Calculations with G0W0@PBEsol in VASP 6.6.1 provide the minimum direct gaps of the 10 crystals of two elements shown in the table below. Relaxation of the crystal structures was carried out in advance with PBE+D3(BJ). It should be kept in mind that the mean atomic mass is determined by the formula, not by the calculations.

| crystal | mean atomic mass (u) | minimum direct gap (eV) |
|---|---|---|
| CuBr (P6_3/mmc) | 71.72 | 1.152 |
| CuBr (zinc blende) | 71.72 | 1.269 |
| CuBr (wurtzite) | 71.72 | 1.275 |
| MoS2 (R3m) | 53.36 | 2.299 |
| AuBr (I4_1/amd) | 138.44 | 2.367 |
| HfS2 (CdI2 type) | 80.87 | 2.696 |
| SbBr3 (C2/m) | 90.37 | 3.218 |
| HfS2 (I-42d) | 80.87 | 3.501 |
| CrO3 (Ama2) | 25.00 | 4.075 |
| AsF5 (I4/m) | 28.32 | 8.266 |

The table offers no clear connection between the minimum direct gap of a crystal and its mean atomic mass.